## Crystals of space group R-3m: computed maximum atomic spin moment and density of states near the Fermi level

The table below lists maximum atomic spin moment and density of states near the Fermi level for 13 crystals of space group R-3m, all calculated with PBE in FLEUR.

| crystal | max. spin moment of an atom (μB) | DOS within 0.2 eV of the Fermi level (states/eV per atom) |
|---|---|---|
| Mn2GaAg4Si | 4.0 | 0.3 |
| Mn2TeS | 4.0 | 0.6 |
| CoNiO2 | 2.4 | 0.7 |
| Al2Cu3Ru3 | 1.2 | 0.7 |
| Co2Cu3 | 1.7 | 0.9 |
| Mn3Ni3Ge2 | 1.9 | 0.9 |
| CoAg | 1.9 | 1.0 |
| TaVGe2 | 1.0 | 1.1 |
| Fe3Ni2 | 2.7 | 1.1 |
| Fe5Co3Pt2 | 2.9 | 1.2 |
| FeMo | 1.6 | 1.2 |
| Co3Ni3Cu2 | 1.9 | 1.3 |
| LaNdBi2 | 3.3 | 4.4 |

For density of states near the Fermi level, the range runs from 0.3 states/eV per atom for Mn2GaAg4Si up to 4.4 states/eV per atom for LaNdBi2. There is no obvious pattern connecting maximum atomic spin moment with density of states near the Fermi level in the table.